The table below lists the density and volume per atom of 8 crystals that contain titanium, which I calculated with PET-OMat-S in UPET 0.3.1. I did not calculate the mean atomic mass. It is fixed by the formula of each crystal.

<table>
<tr><th>crystal</th><th>structure</th><th>density (g/cm³)</th><th>volume per atom (Å³)</th><th>mean atomic mass (u)</th></tr>
<tr><td>Ti2N2O</td><td>Cc</td><td>4.4</td><td>10.609</td><td>28</td></tr>
<tr><td>TiCo5</td><td>R32</td><td>8.3</td><td>11.391</td><td>57</td></tr>
<tr><td>Ti2SiPb3O9</td><td>P4/mmm</td><td>8.3</td><td>11.905</td><td>59</td></tr>
<tr><td>TiVSi3Ge</td><td>C2</td><td>5.1</td><td>13.951</td><td>43</td></tr>
<tr><td>TiCoRuMo</td><td>Pmmm</td><td>9.0</td><td>14.023</td><td>76</td></tr>
<tr><td>PrTiSO2</td><td>P4/mmm</td><td>5.5</td><td>15.241</td><td>51</td></tr>
<tr><td>TiNbSi2</td><td>Pmmm</td><td>5.3</td><td>15.384</td><td>49</td></tr>
<tr><td>Ti3Al11W2</td><td>P4mm</td><td>5.4</td><td>15.555</td><td>51</td></tr>
</table>

Sorting by density roughly sorts by mean atomic mass too, since higher densities tend to come with higher mean atomic masses. I use density = mean atomic mass / volume per atom, with mass in u and volume in Å³, times 1.6605 for g/cm³. I get the highest density for TiCoRuMo, at 9.0 g/cm³, and the lowest density for Ti2N2O, at 4.4 g/cm³.